We calculated the mean nearest-neighbour distance, band gap and work function of 8 sheets that contain tellurium with PBE+D3(BJ), using CP2K, and collected the results in the table.

| crystal | mean nearest-neighbour distance (Å) | band gap (eV) | work function (eV) |
|---|---|---|---|
| In3Te4 | 2.9474 | 0.0 | 4.951 |
| Sn2Te2SeS | 2.7535 | 0.0 | 5.111 |
| LaTe3 | 3.1934 | 0.0 | 5.221 |
| SnTeSe | 2.8185 | 0.0 | 5.119 |
| GeSnTe4 | 2.8705 | 0.0 | 4.274 |
| In2Te3 | 2.9417 | 0.0 | 5.343 |
| Sn4Te4Se3S | 2.7778 | 0.0 | 5.139 |
| SnTeS | 2.7196 | 0.0 | 5.106 |

LaTe3 has the largest mean nearest-neighbour distance, 3.1934 Å, and SnTeS the smallest, 2.7196 Å. The work function does not follow the mean nearest-neighbour distance in any clear way here.